### Crystals of space group R-3m, with calculated volume per atom and density

This entry gives volume per atom and density for 7 crystals of space group R-3m. The values come from PBEsol calculations in the unnamed code. The mean atomic mass is given for reference. It follows directly from the formula.

| crystal | volume per atom (Å³) | mean atomic mass (u) | density (g/cm³) |
|---|---|---|---|
| NaTiO2 | 10.3 | 25.71 | 4.12 |
| Li4SO | 11.4 | 12.64 | 1.84 |
| Ti | 16.6 | 47.87 | 4.79 |
| Ag | 16.6 | 107.87 | 10.78 |
| GaP | 20.2 | 50.35 | 4.14 |
| Ge | 24.2 | 72.63 | 4.98 |
| I | 38.4 | 126.90 | 5.48 |

A larger volume per atom mostly goes with a higher mean atomic mass in this table. GaP goes against this: its volume per atom is larger than that of Ag (20.2 Å³ against 16.6 Å³), yet its mean atomic mass is lower (50.35 u against 107.87 u). I has the largest volume per atom in the table, 38.4 Å³. NaTiO2 has the smallest volume per atom, 10.3 Å³.